This table holds calculated volume per atom and density for 8 crystals of space group R3m that contain selenium. The method is PET-OMat-S+D3(BJ), and the program is UPET. Unlike the other columns, mean atomic mass is taken from the formula rather than calculated.

| crystal | volume per atom (Å³) | density (g/cm³) | mean atomic mass (u) |
|---|---|---|---|
| In2TeSe | 32.10 | 5.640 | 109.05 |
| Bi2Te2Se | 32.01 | 7.804 | 150.43 |
| Hg5TeSe2S2 | 29.12 | 7.712 | 135.26 |
| Sb2TeSe2 | 28.11 | 6.250 | 105.81 |
| ScBiTeSe2 | 26.89 | 6.662 | 107.90 |
| ScSbTeSe2 | 26.22 | 5.728 | 90.45 |
| GaInSe3 | 25.39 | 5.512 | 84.29 |
| TaCu3TeSe3 | 22.31 | 6.849 | 92.01 |

- The volume per atom is largest for In2TeSe, at 32.10 Å³, and smallest for TaCu3TeSe3, at 22.31 Å³.
- Crystals with a larger volume per atom mostly have a higher mean atomic mass as well.
- In2TeSe and Bi2Te2Se break the pattern. The volume per atom of In2TeSe is larger (32.10 Å³ against 32.01 Å³), but its mean atomic mass is lower (109.05 u against 150.43 u).
- The volume per atom of In2TeSe (32.10 Å³) is close to that of Bi2Te2Se (32.01 Å³). Their mean atomic masses, 109.05 u and 150.43 u, are not.